**Surface energy, density of states near the Fermi level and band gap for a set of films that contain boron**

Here we list surface energy, density of states near the Fermi level and band gap for 14 films that contain boron. The calculations used r2SCAN and were run in GPAW.

| crystal | crystal structure | film | surface energy (J/m²) | DOS within 0.2 eV of the Fermi level (states/eV per atom) | band gap (eV) |
|---|---|---|---|---|---|
| ZrBeB(11-20) | P-6m2 | 5.1 Å | 3.028 | 0.40 | 0.00 |
| HfB2(11-20) | P6/mmm | 6.3 Å | 3.680 | 0.33 | 0.00 |
| YB2(11-20) | P6/mmm | 8.2 Å | 2.100 | 0.35 | 0.00 |
| NiB(001) | Cmcm | 10.4 Å | 2.660 | 0.27 | 0.00 |
| RuB2(100) | Pmmn | 18.5 Å | 2.673 | 0.23 | 0.00 |
| AlMoB(001) | Cmcm | 4.6 Å | 2.889 | 0.62 | 0.00 |
| AlB2(10-11) | P6/mmm | 18.3 Å | 1.470 | 0.09 | 0.00 |
| Co2MoB4(001) | Immm | 12.4 Å | 2.533 | 0.35 | 0.00 |
| LaB6(110) | Pm-3m | 11.7 Å | 2.881 | 0.20 | 0.00 |
| BaIr2B2(101) | I4/mmm | 3.7 Å | 1.468 | 0.49 | 0.00 |
| WB2(10-10) | P6_3/mmc | 10.1 Å | 3.289 | 0.21 | 0.00 |
| V3B2(100) | P4/mbm | 8.5 Å | 4.077 | 0.62 | 0.00 |
| AlRe2B2(110) | Cmmm | 5.9 Å | 2.976 | 0.65 | 0.00 |
| MoB2(10-11) | P6/mmm | 4.1 Å | 1.434 | 0.55 | 0.00 |

The density of states near the Fermi level does not follow the surface energy in any clear way in these data. ZrBeB(11-20) and AlRe2B2(110) have nearly the same surface energy (3.028 J/m² and 2.976 J/m²). Their density of states near the Fermi level differs clearly: 0.40 states/eV per atom against 0.65 states/eV per atom. Among these crystals, the surface energy of V3B2(100) is highest, at 4.077 J/m². The surface energy of MoB2(10-11) is lowest, at 1.434 J/m².